**Density and net spin moment per atom of crystals that contain oxygen**

Below are the density and net spin moment per atom of 6 crystals that contain oxygen, all computed with PBE using CP2K.

| crystal | density (g/cm³) | net moment per atom (μB) |
|---|---|---|
| Ba2ZrVO6 (P4/mmm) | 6.094 | 0.1 |
| ZrHf2VO8 (Pmm2) | 7.976 | 0.1 |
| CrW2S6O3 (Cmmm) | 3.821 | 0.2 |
| Hf3VO8 (Cm) | 7.124 | 0.1 |
| Ba2HfVO6 (P4/mmm) | 7.273 | 0.1 |
| VO2 (rutile) | 4.586 | 0.3 |

ZrHf2VO8 has the highest density in the table, 7.976 g/cm³, and CrW2S6O3 the lowest density, 3.821 g/cm³. Crystals with a higher density mostly have a smaller net spin moment per atom. Not all crystals follow this. VO2 has a higher density than CrW2S6O3 (4.586 g/cm³ against 3.821 g/cm³) but a larger net spin moment per atom (0.3 μB against 0.2 μB). Crystals that contain hafnium (3 in the table) average 7.458 g/cm³ in density, the rest 4.834 g/cm³.

Calculations like these leave open whether all the crystals can be made. Some of them exist only on paper.